For this exercise we calculated the effective electron masses of 9 crystals of space group Fm-3m with PBEsol, using SIESTA, and collected the results in the table. Keep in mind that the geometries come from an r2SCAN relaxation carried out beforehand. No calculation is behind the mean atomic mass. The formula of each crystal determines it.

| crystal | mean atomic mass (u) | electron mass (mₑ) |
|---|---|---|
| Cs3LuBr6 | 105 | 0.343 |
| Cs3LaBr6 | 102 | 0.419 |
| Cs3YBr6 | 97 | 0.355 |
| LaTaPb2O6 | 83 | 0.281 |
| ScTaPb2O6 | 74 | 0.269 |
| TaAlPb2O6 | 72 | 0.260 |
| Ba2TaAsO6 | 63 | 0.610 |
| Sr2HfSiO6 | 48 | 0.661 |
| Na2NbBiO6 | 44 | 0.262 |

The effective electron mass is largest for Sr2HfSiO6, at 0.661 mₑ, and smallest for TaAlPb2O6, at 0.260 mₑ. For these crystals, the effective electron mass and the mean atomic mass appear to vary independently of each other. Among the crystals that contain lead, 3 in number, the effective electron mass averages 0.270 mₑ. The other crystals average 0.442 mₑ.